## Volume per atom, maximum atomic spin moment and formation energy of crystals of two elements

Below you will find 12 crystals of two elements, together with their volume per atom, maximum atomic spin moment and formation energy. These numbers were calculated using VASP 6.6.1 and PBEsol. Unlike the other columns, the mean atomic mass is simply worked out from the formula of each crystal.

```json
[
  {"crystal": "Cd6Mo", "structure": "Fm-3m", "volume per atom (Å³)": 20.9, "mean atomic mass (u)": 110.1, "max. spin moment of an atom (μB)": 0.12, "formation energy (eV/atom)": 0.1490},
  {"crystal": "V3Cu", "structure": "Pm-3n", "volume per atom (Å³)": 12.6, "mean atomic mass (u)": 54.1, "max. spin moment of an atom (μB)": 0.20, "formation energy (eV/atom)": 0.0476},
  {"crystal": "Ni3Pd", "structure": "P-3m1", "volume per atom (Å³)": 11.6, "mean atomic mass (u)": 70.6, "max. spin moment of an atom (μB)": 0.81, "formation energy (eV/atom)": 0.1041},
  {"crystal": "CoRu", "structure": "Pmm2", "volume per atom (Å³)": 11.8, "mean atomic mass (u)": 80.0, "max. spin moment of an atom (μB)": 0.90, "formation energy (eV/atom)": 0.1367},
  {"crystal": "CoW3", "structure": "Fm-3m", "volume per atom (Å³)": 14.5, "mean atomic mass (u)": 152.6, "max. spin moment of an atom (μB)": 1.08, "formation energy (eV/atom)": 0.2487},
  {"crystal": "CrNi3", "structure": "I4/mmm", "volume per atom (Å³)": 10.5, "mean atomic mass (u)": 57.0, "max. spin moment of an atom (μB)": 1.24, "formation energy (eV/atom)": -0.0208},
  {"crystal": "LuFe2", "structure": "cubic Laves", "volume per atom (Å³)": 14.4, "mean atomic mass (u)": 95.6, "max. spin moment of an atom (μB)": 1.63, "formation energy (eV/atom)": -0.1784},
  {"crystal": "Co6Ru", "structure": "Cmcm", "volume per atom (Å³)": 11.4, "mean atomic mass (u)": 65.0, "max. spin moment of an atom (μB)": 1.63, "formation energy (eV/atom)": 0.3604},
  {"crystal": "CoAg3", "structure": "Imm2", "volume per atom (Å³)": 15.2, "mean atomic mass (u)": 95.6, "max. spin moment of an atom (μB)": 1.67, "formation energy (eV/atom)": 0.3284},
  {"crystal": "FeW", "structure": "P4/mmm", "volume per atom (Å³)": 13.4, "mean atomic mass (u)": 119.8, "max. spin moment of an atom (μB)": 2.53, "formation energy (eV/atom)": 0.0974},
  {"crystal": "Fe3Co", "structure": "Fm-3m", "volume per atom (Å³)": 11.0, "mean atomic mass (u)": 56.6, "max. spin moment of an atom (μB)": 2.53, "formation energy (eV/atom)": -0.0154},
  {"crystal": "Fe2Pb", "structure": "P6_3/mmc", "volume per atom (Å³)": 15.2, "mean atomic mass (u)": 106.3, "max. spin moment of an atom (μB)": 2.63, "formation energy (eV/atom)": 0.5540}
]
```

- The largest volume per atom in this table is that of Cd6Mo, 20.9 Å³, while the smallest is that of CrNi3, 10.5 Å³.
- In most cases, a crystal whose mean atomic mass is higher also has a larger volume per atom.
- Compare FeW with CoAg3. Although FeW has the higher mean atomic mass of the two (119.8 u and 95.6 u), its volume per atom of 13.4 Å³ is smaller than the 15.2 Å³ of CoAg3.